Calculated shear modulus, elastic constant C13 and mean nearest-neighbour distance for crystals of space group R3m

Here we turn to 15 crystals of space group R3m. Their shear modulus, elastic constant C13 and mean nearest-neighbour distance, as calculated with EAM in LAMMPS, are listed in the table that follows.

| crystal | shear modulus (GPa) | C13 (GPa) | mean nearest-neighbour distance (Å) |
|---|---|---|---|
| CoNi2Pt2 | 58 | 139.96 | 2.5449 |
| Co3Ni4Pd8Pt | 57 | 129.26 | 2.6032 |
| Ti2TaCo8W | 73 | 128.54 | 2.5268 |
| CoNi2Pt | 61 | 120.94 | 2.5031 |
| CoNi2Pd | 60 | 102.77 | 2.5127 |
| Fe2CoPd | 48 | 89.70 | 2.5476 |
| CoCu2Ag2 | 37 | 89.00 | 2.6429 |
| CoNi2Cu | 75 | 87.34 | 2.4917 |
| Cu4Ag3Pt | 36 | 83.44 | 2.6215 |
| Ni2Cu4Pt | 55 | 81.28 | 2.5295 |
| FeNi2Cu | 60 | 74.53 | 2.5019 |
| Al3CuAg | 33 | 72.84 | 2.7563 |
| Fe2CoNi | 45 | 69.85 | 2.5156 |
| Ti2Cu2Ag | 32 | 63.03 | 2.7311 |
| Ti2Al2Cu | 28 | 52.93 | 2.7752 |

We can see a general tendency here: where the shear modulus is higher, the elastic constant C13 is mostly higher as well. CoNi2Cu is one case that doesn't fit. Its shear modulus of 75 GPa is higher than the 57 GPa of Co3Ni4Pd8Pt. Its elastic constant C13 of 87.34 GPa is lower than the 129.26 GPa of Co3Ni4Pd8Pt. Averaging over the 8 crystals that contain copper, we obtain an elastic constant C13 of 75.55 GPa, whereas the rest of the table gives 111.57 GPa.